**Calculated minimum direct gaps of crystals of three elements**

For 7 crystals of three elements, the table reports the minimum direct gaps as calculated with PBEsol in FLEUR MaX-R8.1. The crystal structures come from an earlier relaxation with a different method, r2SCAN. The formula gives the mean atomic mass directly. It is not an outcome of the calculations.

| crystal | structure | mean atomic mass (u) | minimum direct gap (eV) |
|---|---|---|---|
| Pb4Te3Se | P4/mmm | 161.32 | 0.342 |
| ZnSiO3 | R-3 | 28.29 | 4.157 |
| Ga3AlAs4 | P3m1 | 66.98 | 0.571 |
| KPbBr3 | cubic perovskite | 97.20 | 1.552 |
| Al2AsP | Cm | 39.96 | 1.700 |
| TiSnO4 | I-4m2 | 38.43 | 2.714 |
| K3AuO | Pm-3m | 66.05 | 0.553 |

A higher mean atomic mass generally goes along with a smaller minimum direct gap in this table, although the trend is not strict. Compared with K3AuO, KPbBr3 has a higher mean atomic mass (97.20 u against 66.05 u) and still a minimum direct gap that is larger (1.552 eV against 0.553 eV).

The 3 crystals that contain oxygen have a mean minimum direct gap of 2.475 eV, the others a mean of 1.041 eV. No crystal here exceeds ZnSiO3 in minimum direct gap (4.157 eV), and none falls below Pb4Te3Se (0.342 eV).